# Worked example with crystals that contain zirconium and their Poisson's ratio, volume per atom and transverse speed of sound

In this example we computed the Poisson's ratio, volume per atom and transverse speed of sound of 8 crystals that contain zirconium. Every calculation used PBEsol and was run in Quantum ESPRESSO.

| crystal | structure | Poisson's ratio | volume per atom (Å³) | transverse speed of sound (km/s) |
|---|---|---|---|---|
| Zr2TiB6 | R-3m | 0.1343 | 9.6 | 6.551 |
| Zr2VB6 | R-3m | 0.1596 | 9.4 | 6.206 |
| ZrSiO4 | I4_1/a | 0.3033 | 9.8 | 4.602 |
| Zr2TiTaN4 | P4/mmm | 0.2590 | 10.9 | 4.365 |
| ZrSnO4 | P2_1/c | 0.3135 | 11.4 | 3.817 |
| BaSrZr2O6 | Pmm2 | 0.2740 | 14.4 | 3.766 |
| ZrRhAs | half-Heusler | 0.3283 | 18.3 | 2.793 |
| Zr3Sn | Pm-3n | 0.3263 | 21.5 | 2.407 |

The largest volume per atom in the table belonged to Zr3Sn, with 21.5 Å³, and the smallest to Zr2VB6, with 9.4 Å³. Next we compared the transverse speed of sound with the volume per atom. Crystals with a higher transverse speed of sound mostly had a smaller volume per atom, though not in every case. The trend did not hold for every pair. Zr2TiB6 had the higher transverse speed of sound (6.551 km/s against 6.206 km/s), yet its volume per atom (9.6 Å³) was larger than that of Zr2VB6 (9.4 Å³).